**Mean nearest-neighbour distance and shear modulus of crystals of space group P2_1/m**

We calculated the mean nearest-neighbour distance and shear modulus of 15 crystals of space group P2_1/m with PET-OMAD-S, using UPET 0.3.1. The results are listed below.

\begin{tabular}{lrr}
\hline
crystal & mean nearest-neighbour distance (Å) & shear modulus (GPa) \\
\hline
In6Te7 & 2.93 & 13 \\
Cu2AgSn & 2.64 & 30 \\
InBiS2 & 2.64 & 15 \\
ZrTiSi2 & 2.53 & 93 \\
Al6Se7 & 2.53 & 30 \\
TiPtSi2 & 2.45 & 71 \\
Pt2TeS & 2.39 & 28 \\
Al2AsP & 2.37 & 33 \\
Hf3CN2 & 2.25 & 166 \\
HfTa2C3 & 2.23 & 167 \\
ScGaInN3 & 2.18 & 101 \\
Ti2SiC & 2.16 & 94 \\
WMoO6 & 1.82 & 81 \\
Si2SnN4 & 1.77 & 62 \\
Si2CN4 & 1.58 & 125 \\
\hline
\end{tabular}

In6Te7 has the largest mean nearest-neighbour distance in the table, 2.93 Å, and Si2CN4 has the smallest mean nearest-neighbour distance, 1.58 Å. There is a tendency for the mean nearest-neighbour distance to be smaller when the shear modulus is higher. Hf3CN2 and Si2SnN4 run counter to this tendency. The shear modulus of Hf3CN2 (166 GPa) exceeds that of Si2SnN4 (62 GPa), whereas the mean nearest-neighbour distance of Hf3CN2 (2.25 Å) is larger than that of Si2SnN4 (1.77 Å).